Comparing mean nearest-neighbour distance, density of states near the Fermi level and work function among films with (110) faces that contain ruthenium

Below, 9 films with (110) faces that contain ruthenium are compared by their mean nearest-neighbour distance, density of states near the Fermi level and work function, each calculated with PBEsol as implemented in VASP 6.6.1.

| crystal | crystal structure | film | mean nearest-neighbour distance (Å) | DOS within 0.2 eV of the Fermi level (states/eV per atom) | work function (eV) |
|---|---|---|---|---|---|
| HfRu(110) | CsCl type | 13.6 Å | 2.719 | 0.54 | 4.356 |
| TiNbAl2Ru(110) | I4mm | 4.3 Å | 2.560 | 0.60 | 4.275 |
| Al2CuRu(110) | P4/mmm | 4.3 Å | 2.542 | 0.63 | 4.778 |
| TaAlNiRu(110) | P4mm | 4.2 Å | 2.477 | 0.73 | 4.558 |
| Al4CoRh2Ru(110) | P4mm | 4.2 Å | 2.491 | 1.04 | 4.836 |
| ZnIrRuSn(110) | P4mm | 4.4 Å | 2.600 | 1.07 | 4.642 |
| IrRu(110) | – | 8 Å, Ir at the surface | 2.581 | 1.23 | 5.379 |
| Rh4Ru(110) | – | 13 Å, Ru at the surface | 2.590 | 1.47 | 4.630 |
| FePt2Ru(110) | – | 8 Å, Ru at the surface | 2.588 | 1.47 | 5.307 |

Among these crystals, IrRu(110) has the largest work function at 5.379 eV, while TiNbAl2Ru(110) has the smallest at 4.275 eV. Broadly, crystals with a larger work function also tend to have a higher density of states near the Fermi level. Still, there are departures from the trend, such as Al4CoRh2Ru(110) and Rh4Ru(110). Here Al4CoRh2Ru(110) has the larger work function, at 4.836 eV against 4.630 eV, while its density of states near the Fermi level is lower, at 1.04 states/eV per atom against 1.47 states/eV per atom. Although ZnIrRuSn(110) and Rh4Ru(110) are almost identical in work function (4.642 eV versus 4.630 eV), they differ noticeably in density of states near the Fermi level (1.07 states/eV per atom versus 1.47 states/eV per atom).